We calculated the bulk modulus and elastic constant C44 of 6 crystals that contain oxygen. The method was rigid-ion Morse, and the runs were done in LAMMPS. The mean atomic mass is not a calculated result. It follows directly from the formula.

\begin{tabular}{lrrrr}
\hline
crystal & structure & bulk modulus (GPa) & C44 (GPa) & mean atomic mass (u) \\
\hline
MgO & zinc blende & 121.4 & 57.88 & 20.2 \\
Mg4TiSiO8 & P3m1 & 104.6 & 52.51 & 21.5 \\
TiO2 & I4\_1/amd & 189.3 & 74.15 & 26.6 \\
MgZnO2 & P-4m2 & 135.7 & 62.61 & 30.4 \\
Mn3Co2O5 & R-3m & 139.4 & 81.32 & 36.3 \\
Ba3Ti2SnO9 & P-3m1 & 159.7 & 77.81 & 51.4 \\
\hline
\end{tabular}

In the table, TiO2 has the highest bulk modulus. That value is 189.3 GPa. At the other end sits Mg4TiSiO8, with 104.6 GPa. Now compare the elastic constant C44 with the bulk modulus. Crystals whose elastic constant C44 is higher mostly have a higher bulk modulus too. This is a tendency, not a strict rule.

Mn3Co2O5 and TiO2 break the pattern. The elastic constant C44 of Mn3Co2O5 is higher: 81.32 GPa against 74.15 GPa. But its bulk modulus is lower: 139.4 GPa against 189.3 GPa. Group the crystals. The 3 that contain magnesium have a mean bulk modulus of 120.6 GPa. The remaining ones have a mean of 162.8 GPa.